# Films that contain palladium: work function, mean nearest-neighbour distance and density of states near the Fermi level

For 6 films that contain palladium, the table gives the work function, mean nearest-neighbour distance and density of states near the Fermi level. These are calculated values, obtained with r2SCAN in VASP.

| crystal | crystal structure | film | work function (eV) | mean nearest-neighbour distance (Å) | DOS within 0.2 eV of the Fermi level (states/eV per atom) |
|---|---|---|---|---|---|
| Lu2Pd2Pb(100) | P4/mbm | 3.8 Å | 3.71 | 2.830 | 0.6 |
| NiPdGe2(010) | Pmc2_1 | 18.0 Å | 4.25 | 2.397 | 0.4 |
| CaPd2Ge2(100) | I4/mmm | 6.4 Å | 3.93 | 2.582 | 0.5 |
| Cu2PdSn(010) | P2_1/m | 8.8 Å | 4.66 | 2.627 | 0.3 |
| Pd2As(10-10) | P-62m | 5.8 Å | 4.70 | 2.511 | 0.3 |
| NiPdSiGe(100) | Pmn2_1 | 10.0 Å | 4.68 | 2.336 | 0.3 |

The work function and the density of states near the Fermi level tend to move in opposite directions: crystals with a larger work function usually have a lower density of states near the Fermi level.